# Results for crystals of space group Cm, band gap and mean nearest-neighbour distance

For 10 crystals of space group Cm I computed the band gap and mean nearest-neighbour distance with PBE+D3 in CP2K 2026.2, and the results are collected in the table below. The mean atomic mass does not depend on the calculations at all, as it is fixed by the formula.

| crystal | band gap (eV) | mean atomic mass (u) | mean nearest-neighbour distance (Å) |
|---|---|---|---|
| Bi6Te4Se3S2 | 0.2 | 137.69 | 2.9690 |
| AlGa2InSe6 | 0.4 | 75.51 | 2.5205 |
| CuAg2TeS3I | 0.8 | 78.75 | 2.4180 |
| AlGa2InS6 | 1.0 | 47.36 | 2.3746 |
| Cd2SbPS6 | 1.1 | 56.99 | 2.3148 |
| Si7Ge3C4 | 0.0 | 33.04 | 2.0083 |
| GaInO3 | 1.0 | 46.51 | 1.9779 |
| MgGe2PbN4 | 1.0 | 54.10 | 1.9521 |
| Al4GaInN6 | 2.4 | 31.38 | 1.9161 |
| AlGa2InO6 | 1.7 | 37.72 | 1.8973 |

The band gap is largest for Al4GaInN6, at 2.4 eV, and smallest for Si7Ge3C4, at 0.0 eV. On the whole, a larger mean nearest-neighbour distance goes along with a smaller band gap in this set. This does not hold for CuAg2TeS3I and Si7Ge3C4: the mean nearest-neighbour distance of CuAg2TeS3I is larger (2.4180 Å compared with 2.0083 Å), but its band gap is larger, 0.8 eV against 0.0 eV. Cd2SbPS6 versus GaInO3 breaks the pattern too. Although Cd2SbPS6 is the one with the larger mean nearest-neighbour distance (2.3148 Å, where GaInO3 has 1.9779 Å), its band gap is larger, with 1.1 eV for Cd2SbPS6 compared with 1.0 eV for GaInO3.